**Surface energy, work function and density of states near the Fermi level for a set of films with (100) faces**

The table below gives the calculated surface energy, work function and density of states near the Fermi level of 16 films with (100) faces, obtained with PBEsol in VASP.

```
crystal,crystal structure,film,surface energy (J/m²),work function (eV),DOS within 0.2 eV of the Fermi level (states/eV per atom)
TiCoSi(100),Pnma,12.1 Å,3.0,4.9,0.92
ScVB2(100),Pmn2_1,9.2 Å,2.7,3.6,0.56
ZrTaCu(100),I4mm,8.6 Å,2.2,3.9,1.01
NbSiAs(100),P4/nmm,7.0 Å,2.1,4.5,0.60
VPd3(100),I4/mmm,3.8 Å,2.1,5.0,1.19
WP2(100),C2/m,3.7 Å,1.7,4.7,0.58
TaCrO4(100),Cmmm,9.7 Å,1.7,4.8,0.41
AlCu(100),C2/m,18.7 Å,1.6,4.0,0.25
Mg3RuC4(100),Immm,8.5 Å,1.4,3.8,0.37
IrWO4(100),P-42_1m,6.9 Å,1.4,5.2,0.37
Si4GeC(100),Imm2,5.4 Å,1.3,4.9,0.53
La2InNi2(100),P4/mbm,15.0 Å,1.2,2.7,0.74
NbFeO4(100),Cmmm,13.0 Å,1.0,5.9,0.47
Al3Sn(100),I4/mmm,8.5 Å,0.7,4.3,0.50
NaYBi(100),I4/mmm,7.2 Å,0.7,3.3,0.90
Fe2TeSe(100),Pmmn,7.8 Å,0.6,4.5,1.11
```

Of these crystals, VPd3(100) has the highest density of states near the Fermi level, at 1.19 states/eV per atom, whilst AlCu(100) has the lowest density of states near the Fermi level, at 0.25 states/eV per atom. Knowing the density of states near the Fermi level of a crystal here says little about its surface energy. The 3 crystals that contain oxygen have a mean density of states near the Fermi level of 0.42 states/eV per atom, against 0.71 states/eV per atom for the rest.